Here are 8 films that contain aluminium with their electron affinity and band gap. Every value comes from a PBEsol+D3 calculation in GPAW 26.7.0. Structure relaxation was done first, with r2SCAN, and the values here build on those structures.

| crystal | crystal structure | film | electron affinity (eV) | band gap (eV) |
|---|---|---|---|---|
| Al2GaN3(11-20) | P-3m1 | 7.3 Å | 4.343 | 0.3 |
| MgAl2C2(10-11) | P-3m1 | 7.9 Å | 2.136 | 1.5 |
| InAlSb2(11-20) | R3m | 6.7 Å | 4.521 | 0.2 |
| GaAlN2(010) | Cm | 7.9 Å | 3.518 | 2.2 |
| AlN(10-10) | wurtzite | 16.2 Å | 2.876 | 2.8 |
| AlP(110) | zinc blende | 17.4 Å | 4.475 | 1.1 |
| AlGa4Sb5(100) | Imm2 | 8.7 Å | 3.994 | 0.7 |
| AlGa4As4P(100) | Imm2 | 6.0 Å | 4.830 | 0.3 |

On the whole, the crystals with a larger electron affinity are the ones with a smaller band gap. The trend fails for GaAlN2(010) and MgAl2C2(10-11). GaAlN2(010) leads in electron affinity, 3.518 eV to 2.136 eV, and yet its band gap of 2.2 eV is larger than the 1.5 eV of MgAl2C2(10-11). Split the table: the 3 crystals that contain nitrogen average 1.8 eV in band gap, the remaining ones 0.8 eV.